### Crystals of space group I-42m and their computed lattice parameter a, minimum direct gap and density

Below are lattice parameter a, minimum direct gap and density of 6 crystals of space group I-42m. They come from PBEsol+U calculations run in SIESTA. The formula of each crystal fixes its mean atomic mass. The calculations play no part in it.

```
crystal     a (Å)  minimum direct gap (eV)  mean atomic mass (u)  density (g/cm³)
BaTiAl2O6   5.328                     1.96                  33.5            5.269
CaTiAl2O6   5.118                     1.64                  23.8            4.131
Zr2HfTiS8   6.139                     0.73                  55.4            4.635
Zr2HfTiSe8  6.485                     0.41                  86.7            6.159
Rb3VO8      6.955                     1.62                  36.3            3.841
SrTiAl2O6   5.187                     1.78                  28.5            4.770
```

The largest lattice parameter a belongs to Rb3VO8. The smallest belongs to CaTiAl2O6. Sorting by the mean atomic mass roughly sorts the crystals by the lattice parameter a as well, in the same direction. The tendency does not hold for Zr2HfTiS8 and Rb3VO8. Zr2HfTiS8 has a higher mean atomic mass (55.4 u vs. 36.3 u). Its lattice parameter a is nonetheless smaller (6.139 Å vs. 6.955 Å). For the 3 crystals that contain aluminium, the mean lattice parameter a is 5.211 Å. For the rest it is 6.526 Å.